Calculations with r2SCAN in the unnamed code gave the maximum zone-centre phonon frequency without LO shift, formation energy and minimum optical phonon frequency of the 9 crystals of three elements in this table.

| crystal | structure | max. phonon at Γ, no LO shift (cm⁻¹) | formation energy (eV/atom) | min. optical phonon at Γ (cm⁻¹) |
|---|---|---|---|---|
| MgHg4Te5 | I-4m2 | 258.7 | −0.3620 | 16 |
| InMo3Te3 | P6_3/m | 279.3 | −0.2997 | 26 |
| Cd3TeS2 | P3m1 | 288.0 | −0.6935 | 28 |
| SiPbP2 | I-42d | 490.8 | −0.0689 | 49 |
| AlWSe4 | C2/m | 332.1 | −0.5288 | 56 |
| TiHgPt2 | Heusler | 160.9 | −0.4912 | 70 |
| TaMoN | P4/nmm | 595.4 | −0.8860 | 114 |
| Si5GeN8 | Pm | 1059.5 | −1.0857 | 161 |
| Li2PdO2 | Immm | 623.3 | −1.5004 | 235 |

Si5GeN8 has the highest maximum zone-centre phonon frequency without LO shift in the table, 1059.5 cm⁻¹. TiHgPt2 has the lowest maximum zone-centre phonon frequency without LO shift, 160.9 cm⁻¹. Where the minimum optical phonon frequency is higher, the maximum zone-centre phonon frequency without LO shift tends to be higher as well. An exception: TiHgPt2 has a higher minimum optical phonon frequency than Cd3TeS2 (70 cm⁻¹ against 28 cm⁻¹), and still its maximum zone-centre phonon frequency without LO shift of 160.9 cm⁻¹ is lower than that of Cd3TeS2, 288.0 cm⁻¹. For the 3 crystals that contain tellurium, the mean maximum zone-centre phonon frequency without LO shift is 275.3 cm⁻¹. For the rest it is 543.7 cm⁻¹.